Here are 8 crystals of four elements together with their band gaps. These values are calculated, not measured: the method is rSCAN, and the program is VASP. The structures used here were relaxed beforehand with PBE. The mean atomic mass needs no calculation of the electronic structure. The formula is enough to give it.

\begin{tabular}{lrr}
\hline
crystal & mean atomic mass (u) & band gap (eV) \\
\hline
In3BiAsP (Pm) & 110 & 0.0 \\
LaAl2BiO6 (P-3m1) & 50 & 2.6 \\
YScInN3 (I4mm) & 48 & 1.1 \\
ScGaInN3 (I4mm) & 45 & 1.2 \\
Zr2HfTiO8 (Cmm2) & 45 & 2.9 \\
AlGaPN (R3m) & 35 & 0.0 \\
KInH2O2 (Amm2) & 31 & 1.5 \\
LiTiPbH6 (P4/nmm) & 30 & 0.0 \\
\hline
\end{tabular}

If we sort the crystals by band gap, the mean atomic mass values come out in no recognisable order.